## Point defects in crystals that contain barium: defect formation energy and density of states near the Fermi level

Below are 10 point defects in crystals that contain barium with their defect formation energy and density of states near the Fermi level. All values are calculated: PBE, run in Quantum ESPRESSO 7.5.

| crystal | crystal structure | defect | defect formation energy (eV) | DOS within 0.4 eV of the Fermi level (states/eV per atom) |
|---|---|---|---|---|
| Ba3Ti2TaO9 | P4/mmm | Ba vacancy (site 1 of 2), cell of 29 atoms | 3.565 | 0.000 |
| Ba2ZrNbO6 | Fm-3m | Zr-on-Ba antisite, cell of 30 atoms | 3.556 | 0.293 |
| BaLi2Si | Pmmn | Ba interstitial, cell of 33 atoms | 2.133 | 0.305 |
| Ba2YTi3O8 | P4/mmm | O vacancy (site 3 of 3), cell of 27 atoms | 5.299 | 0.342 |
| BaHfCCl | R3m | C vacancy, cell of 27 atoms | 2.688 | 0.449 |
| BaIn4Si3 | P4/mmm | In vacancy, cell of 31 atoms | 0.278 | 0.500 |
| Ba5Al5Pb | P-6m2 | Ba vacancy (14-fold site), cell of 32 atoms | 1.471 | 0.524 |
| BaAlGe | P-6m2 | Al vacancy, cell of 23 atoms | 0.949 | 0.552 |
| Ba3C | P6_3/mcm | Ba vacancy, cell of 23 atoms | 1.315 | 0.895 |
| Ba6NaSc | P-6m2 | Sc interstitial, cell of 25 atoms | 1.279 | 1.845 |

Crystals with a higher defect formation energy mostly have a lower density of states near the Fermi level. One exception: the Ba vacancy in Ba3C has a higher defect formation energy than the In vacancy in BaIn4Si3, 1.315 eV against 0.278 eV, but its density of states near the Fermi level is higher, 0.895 states/eV per atom against 0.500 states/eV per atom. A further case is the O vacancy in Ba2YTi3O8 and the Zr-on-Ba antisite in Ba2ZrNbO6. The O vacancy in Ba2YTi3O8 has a higher defect formation energy than the Zr-on-Ba antisite in Ba2ZrNbO6 (5.299 eV vs. 3.556 eV), while its density of states near the Fermi level is higher (0.342 states/eV per atom vs. 0.293 states/eV per atom). Defect energies are for neutral defects, with atoms exchanged with the pure elements.